**Computed density of states near the Fermi level, density and volume per atom of crystals of space group I4/mmm**

This table covers 9 crystals of space group I4/mmm. The density of states near the Fermi level, density and volume per atom shown for each were calculated with r2SCAN, with the unnamed plane-wave code as the code.

| crystal | DOS within 0.2 eV of the Fermi level (states/eV per atom) | density (g/cm³) | volume per atom (Å³) |
|---|---|---|---|
| Ta2NbW5 | 0.43 | 17.242 | 16.541 |
| LiAu8 | 0.27 | 17.145 | 17.032 |
| InCuAg2 | 0.29 | 9.692 | 16.880 |
| AlAg8 | 0.26 | 9.651 | 17.014 |
| HgPb2Te2Se | 0.17 | 8.140 | 32.270 |
| ZrNb3N4 | 0.46 | 8.005 | 11.046 |
| YAg2 | 0.38 | 7.945 | 21.223 |
| V3Ni2 | 0.87 | 7.526 | 11.924 |
| Rb2AgPdF6 | 0.36 | 5.049 | 16.419 |

For the density of states near the Fermi level, the range runs from 0.17 states/eV per atom for HgPb2Te2Se up to 0.87 states/eV per atom for V3Ni2. Crystals with a higher density of states near the Fermi level tend to have a smaller volume per atom, though not in every case. One exception is YAg2 compared with InCuAg2: YAg2 has the higher density of states near the Fermi level of the two (0.38 states/eV per atom against 0.29 states/eV per atom), yet its volume per atom is larger (21.223 Å³ against 16.880 Å³).